This table gives calculated values of the band gap and mean nearest-neighbour distance for 8 crystals of space group Cm, obtained with PBEsol in SIESTA. The mean atomic mass follows from the formula of each crystal and therefore does not depend on the calculations.

```
crystal      band gap (eV)  mean atomic mass (u)  mean nearest-neighbour distance (Å)
AlGaIn2AsP3           0.89                    62                                 2.44
Al2AsN                1.29                    36                                 2.05
Si7Sn5                0.00                    66                                 2.49
AlBAs2                0.68                    47                                 2.19
Si7C                  0.00                    26                                 2.14
Cu4AgPt               0.00                    93                                 2.53
PdWSi                 0.00                   106                                 2.53
Lu3GaO6               2.78                    69                                 2.06
```

There is a general tendency for the mean nearest-neighbour distance to be smaller where the band gap is larger. AlGaIn2AsP3 and Si7C run against this tendency. Although the band gap of AlGaIn2AsP3 is larger, 0.89 eV as against 0.00 eV, its mean nearest-neighbour distance (2.44 Å) is larger than that of Si7C (2.14 Å). The 3 crystals that contain silicon have a mean band gap of 0.00 eV. For the others the mean is 1.13 eV. With PBEsol, calculated band gaps usually come out smaller than measured values.